Computed formation energy, density and mean nearest-neighbour distance of crystals of three elements

The values in the table were obtained from PBEsol calculations in GPAW 26.7.0 and cover the formation energy, density and mean nearest-neighbour distance of 12 crystals of three elements. The mean atomic mass in the table was not a result of the calculations but followed from the formula of each crystal.

```
crystal	formation energy (eV/atom)	density (g/cm³)	mean nearest-neighbour distance (Å)	mean atomic mass (u)
Hf3VO8 (P-4m2)	-3.1309	9.428	2.0354	60
ZrHfC2 (Fd-3m)	-0.9716	9.758	2.3168	73
YGaN2 (R-3m)	-0.9366	6.568	2.2499	47
HfTa5C6 (P-3m1)	-0.7405	14.324	2.2273	96
ScAlAs2 (I4_1/amd)	-0.7222	4.787	2.5917	55
Ba2PbBi2 (Cmc2_1)	-0.7074	7.514	3.2495	180
Pd8SiGe3 (P-6m2)	-0.4718	10.472	2.5459	91
LuMn4Al8 (I4/mmm)	-0.3505	5.508	2.5530	47
Ni3Pd3Sb2 (I-4m2)	-0.2527	10.736	2.6543	92
AlFe2Mo (I4/mmm)	-0.2230	7.929	2.5180	59
Fe2PtIr (P4/mmm)	-0.1174	15.804	2.6184	125
Ta2InMo (Heusler)	0.2293	13.503	2.8385	143
```

The mean nearest-neighbour distance and the formation energy mostly rose together: crystals with a larger mean nearest-neighbour distance generally showed a higher formation energy. Comparing Ba2PbBi2 with AlFe2Mo went against the tendency: the mean nearest-neighbour distance of Ba2PbBi2 was larger (3.2495 Å against 2.5180 Å), yet its formation energy was lower (-0.7074 eV/atom against -0.2230 eV/atom). In this set, the mean nearest-neighbour distance was largest for Ba2PbBi2, with 3.2495 Å, and smallest for Hf3VO8, with 2.0354 Å.